**Calculated values of maximum atomic spin moment, distance to the site's neighbours and change in volume per atom for point defects in crystals that contain titanium**

For 9 point defects in crystals that contain titanium, the maximum atomic spin moment, distance to the site's neighbours and change in volume per atom were calculated with PBEsol using GPAW, and the results are given in the table.

```json
[
  {"crystal": "TiCrB4", "crystal structure": "P6/mmm", "defect": "25% C", "max. spin moment of an atom (μB)": 1.731, "mean distance to neighbours (Å)": 1.6891, "change in volume (%)": -1.2},
  {"crystal": "LuScTi2O7", "crystal structure": "C2", "defect": "25% V", "max. spin moment of an atom (μB)": 0.828, "mean distance to neighbours (Å)": 1.8100, "change in volume (%)": -0.7},
  {"crystal": "TiSiO4", "crystal structure": "F-43m", "defect": "12.5% Ta", "max. spin moment of an atom (μB)": 0.118, "mean distance to neighbours (Å)": 1.8413, "change in volume (%)": 1.3},
  {"crystal": "TiO2", "crystal structure": "I4_1/amd", "defect": "25% V, +0.75% biaxial strain in the (001) plane", "max. spin moment of an atom (μB)": 0.842, "mean distance to neighbours (Å)": 1.9282, "change in volume (%)": -1.0},
  {"crystal": "Mg3Ti2O7", "crystal structure": "Cmc2_1", "defect": "25% V", "max. spin moment of an atom (μB)": 0.883, "mean distance to neighbours (Å)": 1.9325, "change in volume (%)": -0.8},
  {"crystal": "ZrTi3O8", "crystal structure": "C222", "defect": "In-doped, cell of 36 atoms", "max. spin moment of an atom (μB)": 0.286, "mean distance to neighbours (Å)": 2.1490, "change in volume (%)": 2.6},
  {"crystal": "ZrHf2TiO8", "crystal structure": "Pm", "defect": "In-doped, cell of 24 atoms", "max. spin moment of an atom (μB)": 0.202, "mean distance to neighbours (Å)": 2.2105, "change in volume (%)": 1.2},
  {"crystal": "RbKTiCl6", "crystal structure": "F-43m", "defect": "Sb-doped, cell of 36 atoms", "max. spin moment of an atom (μB)": 0.192, "mean distance to neighbours (Å)": 2.5025, "change in volume (%)": 2.2},
  {"crystal": "TiAu4", "crystal structure": "I4/m", "defect": "16.7% V", "max. spin moment of an atom (μB)": 1.965, "mean distance to neighbours (Å)": 2.8564, "change in volume (%)": -0.1}
]
```

Values of the maximum atomic spin moment range from 0.118 μB for TiSiO4 with 12.5% Ta to 1.965 μB for TiAu4 with 16.7% V. In most cases, the change in volume per atom is smaller where the maximum atomic spin moment is larger. Counter to the trend, TiAu4 with 16.7% V shows a change in volume per atom of -0.1 %, which is larger than the -1.0 % found for TiO2 with 25% V, even though TiAu4 with 16.7% V has the larger maximum atomic spin moment (1.965 μB against 0.842 μB). Likewise, the maximum atomic spin moment of In-doped ZrTi3O8 is larger than that of TiSiO4 with 12.5% Ta (0.286 μB compared with 0.118 μB), whereas its change in volume per atom is larger (2.6 % against 1.3 %). When the table is divided into the 6 crystals that contain oxygen and the others, mean maximum atomic spin moments of 0.526 μB and 1.296 μB are found, respectively.